**Crystals of three elements: minimum direct gaps**

The table below gives the minimum direct gaps of 10 crystals of three elements, as calculated with LDA in GPAW. Structural relaxation preceded these calculations and was carried out with PBEsol. The mean atomic mass given in the table is determined by the composition alone and does not derive from the calculations.

```
crystal    structure  minimum direct gap (eV)  mean atomic mass (u)
InAlSb2          R3m                    0.267                  96.3
CuPN2          I-42d                    2.206                  30.6
BaCa2As2      Cmc2_1                    0.833                  73.5
MgZnO2        Pmn2_1                    1.818                  30.4
SiGeO4          P2_1                    4.066                  27.5
HfSi2N4           Cc                    2.003                  41.5
Cu2Ag3Cl5       C2/m                    0.640                  62.8
MgTiO3           R-3                    3.587                  24.0
Al3BiAs2        Imm2                    0.516                  73.3
ZrTiO4        I4_1/a                    3.263                  33.8
```

Of the crystals in the table, SiGeO4 has the largest minimum direct gap, at 4.066 eV, and InAlSb2 the smallest, at 0.267 eV. Crystals with a higher mean atomic mass tend, on the whole, to have a smaller minimum direct gap. The tendency does not hold for ZrTiO4 and MgZnO2. With a mean atomic mass of 33.8 u, ZrTiO4 lies above MgZnO2 at 30.4 u, yet the minimum direct gap of ZrTiO4 is larger, with 3.263 eV against 1.818 eV. The 4 crystals that contain oxygen have a mean minimum direct gap of 3.183 eV, while the remaining crystals have a mean of 1.078 eV.